Mean nearest-neighbour distance, density of states near the Fermi level and work function of films with (101) faces that contain silver: calculated values

Calculations with PBEsol in the unnamed plane-wave code gave the mean nearest-neighbour distance, density of states near the Fermi level and work function for 8 films with (101) faces that contain silver, which are tabulated below.

```
crystal       crystal structure                    film  mean nearest-neighbour distance (Å)  DOS within 0.2 eV of the Fermi level (states/eV per atom)  work function (eV)
Th2Ag(101)               I4/mcm                   6.8 Å                               3.0466                                                      1.514               3.388
Th4AgHg(101)                  –  9 Å, Hg at the surface                               3.0684                                                      1.394               3.548
Th4AgAu(101)                  –  9 Å, Au at the surface                               3.0259                                                      1.341               3.388
Zr4AgAu(101)             P4/mmm                  12.5 Å                               2.9419                                                      0.856               3.401
Th4ZnAg(101)                  –  9 Å, Zn at the surface                               3.0126                                                      1.385               3.385
Cu2Ag3(101)              P4/nmm                   5.6 Å                               2.6079                                                      0.287               4.568
Th4CuAg(101)                  –  9 Å, Ag at the surface                               2.9433                                                      1.344               3.474
AgAu(101)                P4/mmm                  14.1 Å                               2.8495                                                      0.263               4.921
```

The highest density of states near the Fermi level in the table was found for Th2Ag(101), at 1.514 states/eV per atom, and the lowest for AgAu(101), at 0.263 states/eV per atom. Crystals with a larger mean nearest-neighbour distance mostly showed a higher density of states near the Fermi level as well. The comparison of Th4AgHg(101) with Th2Ag(101) ran counter to this: a mean nearest-neighbour distance of 3.0684 Å against 3.0466 Å came with a density of states near the Fermi level of 1.394 states/eV per atom against 1.514 states/eV per atom, so the density of states near the Fermi level of Th4AgHg(101) was lower. For the 5 crystals that contain thorium, the mean density of states near the Fermi level came to 1.396 states/eV per atom. For the remaining crystals it came to 0.469 states/eV per atom.